Computed density and volume per atom for crystals that contain sulfur

The following table gives density and volume per atom for 9 crystals that contain sulfur. The values were obtained with PBE+D3(BJ), as implemented in GPAW.

```
crystal              density (g/cm³)  volume per atom (Å³)
TaV2AsS6 (Cm)                  4.897                  18.7
Ta2Pt2Se7S (Pm)                8.990                  20.6
HfTi2SeS5 (P3m1)               4.803                  19.7
CdHgS2 (R3m)                   6.139                  25.5
NbCoS4 (P-6m2)                 4.528                  17.1
CeSO (half-Heusler)            5.624                  18.5
Nb2Se3S (P-3m1)                6.129                  20.5
Sn3Se4S2 (R3)                  5.553                  24.5
PtSnS4 (P2/m)                  6.122                  20.0
```

The density and the volume per atom tend to rise together: a higher density usually comes with a larger volume per atom. CeSO does not follow this tendency: its density is higher than that of HfTi2SeS5 (5.624 g/cm³ compared with 4.803 g/cm³), yet its volume per atom is smaller (18.5 Å³ compared with 19.7 Å³). Sn3Se4S2 and Nb2Se3S form another exception. Although Nb2Se3S has the higher density of the two, at 6.129 g/cm³ compared with 5.553 g/cm³, its volume per atom of 20.5 Å³ is smaller than the 24.5 Å³ of Sn3Se4S2. Density is obtained as the mean atomic mass over the volume per atom. For masses in u and volumes in Å³, the factor 1.6605 converts the result to g/cm³. A similar density does not imply a similar volume per atom: CdHgS2 and PtSnS4 have 6.139 g/cm³ and 6.122 g/cm³ in the first, but 25.5 Å³ and 20.0 Å³ in the second.

The calculations leave open whether all of these crystals can be made. Some of them have only been proposed on paper.